### Fermi velocity, density of states near the Fermi level, maximum atomic spin moment and degree of spin polarisation near the Fermi level in a set of crystals of space group R-3m

We consider 11 crystals of space group R-3m. Their Fermi velocity, density of states near the Fermi level, maximum atomic spin moment and degree of spin polarisation near the Fermi level were calculated with FLEUR MaX-R8.1 at the WC level and are listed below. The crystal structures had been relaxed with PBE before these calculations.

| crystal | mean Fermi velocity (×10⁵ m/s) | DOS within 0.2 eV of the Fermi level (states/eV per atom) | max. spin moment of an atom (μB) | degree of spin polarisation (%) |
|---|---|---|---|---|
| MnCoO2 | 0.935 | 0.961 | 4.217 | 100 |
| MgFeO2 | 1.963 | 0.437 | 3.558 | 100 |
| CoPt | 3.799 | 1.101 | 1.925 | 66 |
| LiNiO2 | 1.592 | 0.609 | 0.780 | 100 |
| FeNi | 3.424 | 0.917 | 2.539 | 57 |
| GdY | 2.502 | 1.833 | 7.092 | 21 |
| FePd | 3.644 | 0.942 | 2.970 | 69 |
| CoNiO2 | 1.307 | 0.667 | 2.363 | 100 |
| CoPd | 3.356 | 1.171 | 1.962 | 75 |
| CoIr | 3.832 | 1.438 | 1.463 | 10 |
| Ni2PdPt | 2.847 | 1.567 | 0.817 | 73 |

As the degree of spin polarisation near the Fermi level increases, the Fermi velocity mostly decreases. FePd and GdY form an exception: with degree of spin polarisation near the Fermi level values of 69 % and 21 %, the Fermi velocity of FePd (3.644 ×10⁵ m/s) is higher than that of GdY (2.502 ×10⁵ m/s). The Fermi velocity is highest for CoIr, at 3.832 ×10⁵ m/s, and lowest for MnCoO2, at 0.935 ×10⁵ m/s. Separating the 4 crystals that contain oxygen from the others gives mean Fermi velocities of 1.449 ×10⁵ m/s and 3.343 ×10⁵ m/s, respectively.